Calculations with PET-OMat-S+D3(BJ) in UPET supplied the distance to the site's neighbours and change in volume per atom shown here for 9 point defects in crystals that contain silicon.

| crystal | crystal structure | defect | mean distance to neighbours (Å) | change in volume (%) |
|---|---|---|---|---|
| SiH | P-3m1 | Sb-doped, cell of 36 atoms | 1.713 | 0.9 |
| Si5SnN8 | Pm | Se-doped, cell of 28 atoms | 2.305 | 0.2 |
| ZrHfSi2O8 | I-4 | B-doped, cell of 24 atoms | 1.517 | −2.1 |
| SnSiO4 | Cmmm | Cr-doped, cell of 24 atoms | 1.947 | −3.0 |
| Si2GeO6 | C2 | In-doped, cell of 36 atoms | 2.019 | 2.5 |
| HfSiO4 | I4_1/amd | Ru-doped, cell of 48 atoms | 1.837 | 1.8 |
| FeSi | P2_13 | 6.25% Mn | 2.524 | 0.2 |
| SiGeO4 | P2_1/c | 16.7% Sb | 1.964 | 3.5 |
| SiGe3O8 | C2/m | 11.1% Bi | 2.141 | 4.7 |

At 2.524 Å, the distance to the site's neighbours of FeSi with 6.25% Mn is the largest listed. B-doped ZrHfSi2O8 sits at the other end with 1.517 Å. No clear relation between distance to the site's neighbours and change in volume per atom appears in this table. Cr-doped SnSiO4 and SiGeO4 with 16.7% Sb have nearly the same distance to the site's neighbours (1.947 Å and 1.964 Å) but clearly different change in volume per atom: −3.0 % against 3.5 %. Crystals that contain oxygen, 6 in all, reach a mean distance to the site's neighbours of 1.904 Å. The remaining ones come to 2.181 Å.